Crystals that contain oxygen: density and volume per atom

The entries in the table are the density and volume per atom of 18 crystals that contain oxygen, computed with PBE in the unnamed code. No calculation enters the mean atomic mass. It follows from the formula of each crystal.

| crystal | structure | density (g/cm³) | volume per atom (Å³) | mean atomic mass (u) |
|---|---|---|---|---|
| Ta4O | P4/mmm | 15.68 | 15.7 | 148 |
| Bi3O | P4/nmm | 10.22 | 26.1 | 161 |
| Cd3O | R32 | 7.47 | 19.6 | 88 |
| CdSnO2 | P-3m1 | 7.12 | 15.3 | 66 |
| Zn4O | P-3m1 | 6.82 | 13.5 | 56 |
| Sn3O | Im-3m | 6.64 | 23.3 | 93 |
| La2SnO4 | I4mm | 6.26 | 17.4 | 66 |
| FeO | R-3m | 5.52 | 10.8 | 36 |
| MgSnO2 | P4/mmm | 5.25 | 13.8 | 44 |
| MgTl2O2 | I4/mmm | 5.17 | 29.9 | 93 |
| Ga2GeO2 | P-6m2 | 4.81 | 16.8 | 49 |
| SrO | P4/nmm | 4.75 | 18.1 | 52 |
| Mg2Ti2O3 | R-3m | 4.25 | 10.7 | 27 |
| SiO2 | P-42_1m | 4.14 | 8.0 | 20 |
| Al3GaO6 | Cm | 4.09 | 10.0 | 25 |
| TiO2 | P-6m2 | 3.06 | 14.4 | 27 |
| MgO5 | P6/mmm | 3.01 | 9.6 | 17 |
| K3TaO3 | P4mm | 2.83 | 29.0 | 49 |

The highest density in the table belongs to Ta4O (15.68 g/cm³), the lowest to K3TaO3 (2.83 g/cm³). Crystals with a higher density tend to have a higher mean atomic mass as well, although the trend is not without exceptions. Zn4O and MgTl2O2 go against this trend. Zn4O has the higher density of the two (6.82 g/cm³ against 5.17 g/cm³), yet its mean atomic mass, 56 u, is lower than that of MgTl2O2, 93 u. Although the atoms of MgTl2O2 are heavier, it is the less dense of the two, because they take up more room: the volume per atom is 29.9 Å³ for MgTl2O2 against 13.5 Å³ for Zn4O. Since density is the mean atomic mass divided by the volume per atom, the larger volume more than offsets the heavier atoms.